### Computed density, lattice parameter a and band gap of crystals of space group P3m1 that contain hydrogen

Here you find 8 crystals of space group P3m1 that contain hydrogen. For each of them, the density, lattice parameter a and band gap were calculated with PBE in Quantum ESPRESSO, and the table shows the results. Band gaps calculated with PBE are usually smaller than measured ones. Whether all of these crystals can be made is not something these calculations can show. Some exist only as computed structures.

```json
[
  {"crystal": "ZnAg2SnH8", "density (g/cm³)": 3.675, "a (Å)": 4.783, "band gap (eV)": 0.00},
  {"crystal": "ZnAg2GeH8", "density (g/cm³)": 3.320, "a (Å)": 4.743, "band gap (eV)": 0.00},
  {"crystal": "ZnAg2SiH8", "density (g/cm³)": 2.964, "a (Å)": 4.734, "band gap (eV)": 0.00},
  {"crystal": "SrGaSnH", "density (g/cm³)": 5.104, "a (Å)": 4.487, "band gap (eV)": 0.39},
  {"crystal": "CaGaSnH", "density (g/cm³)": 4.612, "a (Å)": 4.390, "band gap (eV)": 0.21},
  {"crystal": "SrGaGeH", "density (g/cm³)": 4.889, "a (Å)": 4.253, "band gap (eV)": 0.39},
  {"crystal": "CaGaGeH", "density (g/cm³)": 4.277, "a (Å)": 4.149, "band gap (eV)": 0.46},
  {"crystal": "GaCdGeH", "density (g/cm³)": 5.742, "a (Å)": 3.996, "band gap (eV)": 0.00}
]
```

- As a tendency, a crystal with a higher density has a smaller lattice parameter a.
- SrGaSnH and CaGaGeH go against this tendency. The density is 5.104 g/cm³ for SrGaSnH and 4.277 g/cm³ for CaGaGeH, so it is higher for SrGaSnH, but the lattice parameter a of SrGaSnH is larger: 4.487 Å compared with 4.149 Å.
- Comparing ZnAg2SnH8 with ZnAg2SiH8 gives another case of this kind. Of the two, ZnAg2SnH8 has the higher density (3.675 g/cm³, compared with 2.964 g/cm³), yet its lattice parameter a (4.783 Å) is larger than that of ZnAg2SiH8 (4.734 Å).
- The highest density in the table belongs to GaCdGeH and the lowest density to ZnAg2SiH8.
- The series ZnAg2SiH8 2.964 g/cm³, ZnAg2GeH8 3.320 g/cm³, ZnAg2SnH8 3.675 g/cm³ replaces one element by the next one down its group, and each replacement raises the density.